Calculated band gap and effective hole mass of crystals that contain caesium

Calculated band gap and effective hole mass are given for 8 crystals that contain caesium, using PBE as implemented in Quantum ESPRESSO 7.5. Before the present calculations, each structure was relaxed with PBEsol.

| crystal | structure | band gap (eV) | hole mass (mₑ) |
|---|---|---|---|
| CsKH2F4 | I422 | 6.61 | 2.987 |
| Cs5Br2Cl3 | Cmmm | 4.90 | 1.286 |
| CsIF2 | R-3m | 2.50 | 1.886 |
| Cs3RbH4 | Pm-3m | 1.79 | 0.640 |
| CsPbBr3 | Amm2 | 1.75 | 0.216 |
| Cs2AgSbCl6 | Fm-3m | 1.23 | 0.378 |
| CsKAgSbCl6 | F-43m | 1.20 | 0.367 |
| Cs2GePbI6 | Fm-3m | 0.80 | 0.077 |

The data show a tendency for effective hole mass to be larger where band gap is larger. This does not hold for Cs5Br2Cl3 and CsIF2: Cs5Br2Cl3 has the larger band gap (4.90 eV against 2.50 eV), but its effective hole mass is smaller (1.286 mₑ against 1.886 mₑ). We find the smallest band gap for Cs2GePbI6, 0.80 eV, and the largest for CsKH2F4, 6.61 eV. As with any such calculation, the results leave open whether all of these crystals can be made. Several exist only on paper.